## Table of volume per atom and basal-plane Drude plasma energy: crystals that contain tungsten

We calculated the volume per atom and basal-plane Drude plasma energy of 16 crystals that contain tungsten with PBE in VASP 6.6.1 and give the results in the table.

```
crystal  structure  volume per atom (Å³)  basal-plane Drude plasma energy (eV)
ZrWC2        P-6m2                11.493                                 2.797
WGe        WC type                16.146                                 2.906
W2MoC3         R32                10.509                                 3.370
CrW2N3       P-6m2                 9.884                                 3.870
TiCuRuW       P4mm                14.615                                 3.995
ZrWGe2       P-6m2                18.809                                 4.302
HfNbWC3       P3m1                11.344                                 4.535
TiNiRuW       P4mm                14.334                                 4.569
ZrWSi2       P-6m2                17.494                                 4.597
HfWMoC2        R3m                12.752                                 4.684
AlNiCuW       P4mm                13.112                                 5.548
WSiC2        P-4m2                11.952                                 5.766
VWCN           R3m                 9.923                                 5.961
HfTaWC3       I4mm                11.328                                 6.625
TaWMo         I4mm                16.548                                 6.941
TaNbWC3       I4mm                10.992                                 7.775
```

Sorted by volume per atom, the crystals show no clear pattern in their basal-plane Drude plasma energies. Compare ZrWC2 and HfTaWC3. Their volumes per atom nearly match (11.493 Å³ against 11.328 Å³), while their basal-plane Drude plasma energies are clearly apart (2.797 eV against 6.625 eV).